For 9 crystals of space group Cm that contain nitrogen I calculated the formation energy, Poisson's ratio and bulk modulus with MACE-MPA-0, using MACE 0.3.16, and collected the results below. The mean atomic mass is simply taken from each formula and isn't part of the calculated results.

<table>
<tr><th>crystal</th><th>mean atomic mass (u)</th><th>formation energy (eV/atom)</th><th>Poisson's ratio</th><th>bulk modulus (GPa)</th></tr>
<tr><td>ZrSiN2O</td><td>33</td><td>-1.723</td><td>0.26</td><td>87</td></tr>
<tr><td>Y3ScGaInN6</td><td>48</td><td>-1.101</td><td>0.28</td><td>121</td></tr>
<tr><td>Sc3GaIn2N6</td><td>43</td><td>-0.896</td><td>0.33</td><td>124</td></tr>
<tr><td>ScAl3Ga2B2N8</td><td>25</td><td>-0.980</td><td>0.27</td><td>194</td></tr>
<tr><td>TiTaNb5N7</td><td>57</td><td>-1.078</td><td>0.38</td><td>293</td></tr>
<tr><td>ZrTaNb5N7</td><td>60</td><td>-1.074</td><td>0.38</td><td>293</td></tr>
<tr><td>HfTaNb5N7</td><td>66</td><td>-1.096</td><td>0.37</td><td>298</td></tr>
<tr><td>Ti2TaN3</td><td>53</td><td>-1.342</td><td>0.30</td><td>316</td></tr>
<tr><td>TaW2N3</td><td>98</td><td>-0.525</td><td>0.33</td><td>405</td></tr>
</table>

Crystals with a higher mean atomic mass mostly have a higher Poisson's ratio as well, though not in every case. TaW2N3 and TiTaNb5N7 go against this. TaW2N3 has the higher mean atomic mass of the two (98 u against 57 u), yet its Poisson's ratio is lower: 0.33 against 0.38. Averaged over the 3 crystals that contain niobium, the Poisson's ratio is 0.38. For the rest it is 0.30.